### Volume per atom, density and band gap of crystals of four elements

The volume per atom, density and band gap listed here for 12 crystals of four elements are calculated values. We obtained them with TM in VASP 6.6.1. The mean atomic mass in the table is not a result of the calculations. It follows directly from the formula.

| crystal | structure | volume per atom (Å³) | density (g/cm³) | band gap (eV) | mean atomic mass (u) |
|---|---|---|---|---|---|
| Cd5HgTe4Se2 | P3m1 | 32.43 | 6.11 | 0.3 | 119.2 |
| MgHgPb2As4 | I-4 | 29.24 | 6.67 | 0.0 | 117.4 |
| NiCuAg2Sn2 | Immm | 17.34 | 9.18 | 0.0 | 95.9 |
| Ta2WMoP4 | Pmm2 | 14.88 | 10.68 | 0.0 | 95.7 |
| Al2GaBi2P | Imm2 | 27.23 | 5.82 | 0.0 | 95.4 |
| HfTa2NbN4 | Pmm2 | 11.01 | 12.99 | 0.0 | 86.2 |
| MgTiGaIr | F-43m | 14.80 | 9.37 | 1.1 | 83.5 |
| LaLuNb2S8 | I-4 | 23.09 | 4.53 | 1.1 | 63.0 |
| SiSnPb2O8 | Immm | 12.09 | 7.89 | 0.0 | 57.4 |
| Ba2ZrTiO6 | P4mm | 13.94 | 6.07 | 2.5 | 51.0 |
| Zr2SiGeO8 | I-4m2 | 11.44 | 4.97 | 4.7 | 34.3 |
| SrMnSO6 | P312 | 11.76 | 4.25 | 1.3 | 30.1 |

The largest volume per atom here is that of Cd5HgTe4Se2, 32.43 Å³, and the smallest is that of HfTa2NbN4, 11.01 Å³. As a rule, the volume per atom is larger where the mean atomic mass is higher. This is a tendency, not a strict law. Compare HfTa2NbN4 with Ba2ZrTiO6. Although HfTa2NbN4 has the higher mean atomic mass (86.2 u, against 51.0 u), its volume per atom of 11.01 Å³ is smaller than the 13.94 Å³ of Ba2ZrTiO6. A further exception is NiCuAg2Sn2. Its mean atomic mass is higher than that of Al2GaBi2P (95.9 u against 95.4 u), but its volume per atom is smaller (17.34 Å³ against 27.23 Å³).